Mean nearest-neighbour distance and surface energy of films that contain oxygen

The table lists mean nearest-neighbour distance and surface energy for 13 films that contain oxygen. We compute every value with rigid-ion Morse, running LAMMPS.

| crystal | crystal structure | film | mean nearest-neighbour distance (Å) | surface energy (J/m²) |
|---|---|---|---|---|
| Ca4ZnO5(110) | I4/m | 5.3 Å | 2.24 | 1.284 |
| Mg3ZnO4(010) | C2/m | 7.5 Å | 2.04 | 1.998 |
| Mg2ZnO3(10-10) | P-3m1 | 10.3 Å | 2.00 | 2.784 |
| Li2O(111) | antifluorite | 8.0 Å | 1.99 | 0.650 |
| MgZn5O6(10-10) | P31m | 9.9 Å | 1.94 | 1.275 |
| MgZn3O4(11-20) | P3m1 | 6.5 Å | 1.93 | 1.269 |
| MgZn2O3(11-20) | P3m1 | 6.5 Å | 1.92 | 1.279 |
| TiO2(110) | rutile | 12.9 Å | 1.90 | 1.651 |
| MgGeO3(10-11) | R-3 | 16.4 Å | 1.85 | 1.929 |
| ZnGeO3(10-11) | R-3 | 12.4 Å | 1.83 | 1.863 |
| GeSnO4(010) | P2_1/c | 9.9 Å | 1.83 | 2.042 |
| TiGeO4(100) | I-4m2 | 3.7 Å | 1.81 | 1.647 |
| SiGeO4(010) | P2_12_12 | 4.7 Å | 1.60 | 1.295 |

Of all these crystals, SiGeO4(010) shows the smallest mean nearest-neighbour distance at 1.60 Å, while Ca4ZnO5(110) reaches 2.24 Å, the largest mean nearest-neighbour distance here. Knowing the surface energy of a crystal here tells us little about its mean nearest-neighbour distance. With 1.284 J/m² for Ca4ZnO5(110) and 1.295 J/m² for SiGeO4(010), the surface energy barely differs, yet we get 2.24 Å and 1.60 Å for the mean nearest-neighbour distance.